Effective electron mass, effective hole mass, bulk modulus and formation energy of crystals that contain indium

We ran PBE calculations in VASP on 16 crystals that contain indium, and the table shows the resulting effective electron mass, effective hole mass, bulk modulus and formation energy.

| crystal | structure | electron mass (mₑ) | hole mass (mₑ) | bulk modulus (GPa) | formation energy (eV/atom) |
|---|---|---|---|---|---|
| Al2GaInSb4 | I-42m | 0.027 | 0.1 | 45 | -0.1479 |
| InP | zinc blende | 0.036 | 0.1 | 59 | -0.2342 |
| Al3In3SbAs3P2 | P31m | 0.058 | 0.1 | 58 | -0.3093 |
| AlGaIn2N4 | P3m1 | 0.080 | 0.2 | 145 | -0.3174 |
| AlGaIn2P4 | P-4m2 | 0.104 | 0.2 | 69 | -0.3588 |
| InAlN2 | Pmn2_1 | 0.171 | 0.4 | 152 | -0.5853 |
| ScAlIn2N4 | P3m1 | 0.176 | 0.4 | 139 | -0.6404 |
| ScAlInN3 | P-3m1 | 0.401 | 0.7 | 198 | -0.8439 |
| Y3In2N5 | R-3m | 0.499 | 0.6 | 157 | -0.9260 |
| Sc3In2N5 | Immm | 0.473 | 0.5 | 183 | -0.9895 |
| GaInBi2O6 | P-6m2 | 0.408 | 1.4 | 134 | -1.3869 |
| Zn2In2O5 | P6_3/mmc | 0.133 | 2.5 | 133 | -1.4390 |
| Sc4InN5 | I4/m | 0.561 | 0.4 | 190 | -1.4423 |
| GaInO3 | P6_3/mmc | 0.176 | 1.6 | 167 | -1.7121 |
| ScInSiGeO7 | P1 | 0.436 | 2.2 | 139 | -2.3896 |
| ScAl2InO6 | P-3m1 | 0.435 | 1.6 | 188 | -2.7693 |

Of all the crystals in the table, ScAlInN3 has the highest bulk modulus at 198 GPa, while Al2GaInSb4 has the lowest at 45 GPa. The bulk modulus and the effective electron mass broadly move together here, with a higher bulk modulus typically paired with a larger effective electron mass. The tendency does not hold for ScAlInN3 and Y3In2N5. Although the bulk modulus of ScAlInN3 is higher (198 GPa against 157 GPa), its effective electron mass is smaller than that of Y3In2N5 (0.401 mₑ against 0.499 mₑ). If we separate out the 3 crystals that contain phosphorus, their mean bulk modulus is 62 GPa, against 152 GPa for the remainder of the table.